The table lists the calculated effective hole mass, static permittivity and Debye temperature of 11 crystals of space group Cm, obtained with PBEsol in VASP. The mean atomic mass is not a calculated result but follows from the chemical formula.

```
crystal        hole mass (mₑ)  mean atomic mass (u)  static relative permittivity  elastic Debye temperature (K)
CuAg2SeC3S2N3             0.6                    42                           5.9                            202
MgCdSeS                   0.4                    62                           8.4                            224
Mg3Zn3Te2Se4              0.3                    70                           9.3                            225
BaSrHN                    1.5                    60                          18.8                            263
Al2GaIn2P5                0.2                    51                          12.3                            386
Al6As5P                   0.3                    47                          11.4                            399
Na4SiGeO6                 3.7                    24                           5.8                            452
ScAlGaInO6                2.1                    35                          11.3                            528
Li4SiGeO6                 2.6                    19                           6.5                            587
YScAlInN4                 0.4                    41                          45.7                            653
Sc2AlGaN4                 0.4                    30                          52.1                            801
```

Sc2AlGaN4 has the highest Debye temperature in the table, at 801 K, and CuAg2SeC3S2N3 the lowest, at 202 K. In most cases the mean atomic mass is lower where the Debye temperature is higher. BaSrHN departs from this: its Debye temperature is higher than that of CuAg2SeC3S2N3 (263 K against 202 K), yet its mean atomic mass is higher (60 u against 42 u).